Comparison of crystals that contain palladium by Fermi velocities

Below are the Fermi velocities of 9 crystals that contain palladium, obtained from LDA calculations in Elk. Structural relaxation preceded these calculations and used PBE. The mean atomic mass is independent of the calculations, being determined by the formula.

| crystal | mean atomic mass (u) | mean Fermi velocity (×10⁵ m/s) |
|---|---|---|
| PdPt (P4/mmm) | 150.75 | 3.25 |
| LuPd3 (Cu3Au type) | 123.56 | 3.95 |
| LaPd3 (Cu3Au type) | 114.54 | 7.14 |
| TiPd3 (Cu3Au type) | 91.78 | 2.37 |
| ScPd3 (Cu3Au type) | 91.05 | 3.62 |
| MgInPd2 (Heusler) | 87.99 | 9.44 |
| GaNiCuPd (F-43m) | 74.60 | 5.54 |
| LiGa2Pd (Heusler) | 63.20 | 9.99 |
| Al2Pd (antifluorite) | 53.46 | 10.48 |

At the top of the Fermi velocity scale stands Al2Pd with 10.48 ×10⁵ m/s, at the bottom TiPd3 with 2.37 ×10⁵ m/s. The Fermi velocity broadly decreases as the mean atomic mass increases across the table.

The trend does not hold for LuPd3 relative to TiPd3. The mean atomic mass is higher for LuPd3 (123.56 u) than for TiPd3 (91.78 u), while the Fermi velocity is higher for LuPd3 (3.95 ×10⁵ m/s) than for TiPd3 (2.37 ×10⁵ m/s). Comparing LaPd3 with ScPd3 gives a further deviation, since LaPd3 combines the higher mean atomic mass (114.54 u, against 91.05 u for ScPd3) with the higher Fermi velocity (7.14 ×10⁵ m/s, against 3.62 ×10⁵ m/s).